Calculations with mBEEF in VASP provided the maximum atomic spin moments of 16 crystals of three elements, which are listed in the table below. All calculations start from structures relaxed beforehand with r2SCAN. Unlike the other columns, the mean atomic mass is obtained from the formula rather than from the calculations.

| crystal | structure | mean atomic mass (u) | max. spin moment of an atom (μB) |
|---|---|---|---|
| Cr4GaTl | P4/nmm | 80.35 | 2.82 |
| Sr2VO4 | I4/mmm | 41.45 | 1.05 |
| GaNi9Ge2 | P-3m1 | 61.93 | 0.23 |
| SrCrO2 | P4/mmm | 42.90 | 3.43 |
| SrNiO2 | Cmcm | 44.58 | 1.57 |
| MnAlCo2 | P4/mmm | 49.95 | 3.21 |
| Ga2Ni9Ge | P-3m1 | 61.69 | 0.33 |
| Ti3WO8 | Immm | 37.95 | 0.93 |
| Ba2NiF6 | I4/mmm | 49.70 | 1.78 |
| MnAlCo2 | P4_2/mmc | 49.95 | 3.19 |
| MnAlCo2 | Pm-3m | 49.95 | 3.31 |
| SrFeO2 | P4/mmm | 43.87 | 3.49 |
| ScFeCo | Imma | 53.24 | 2.56 |
| FeSnPb | Ima2 | 127.25 | 2.86 |
| SrCuO2 | Cmcm | 45.79 | 0.55 |
| Ba2FeF6 | I4/mmm | 49.39 | 3.71 |

The maximum atomic spin moment and the mean atomic mass show no clear relation in this table.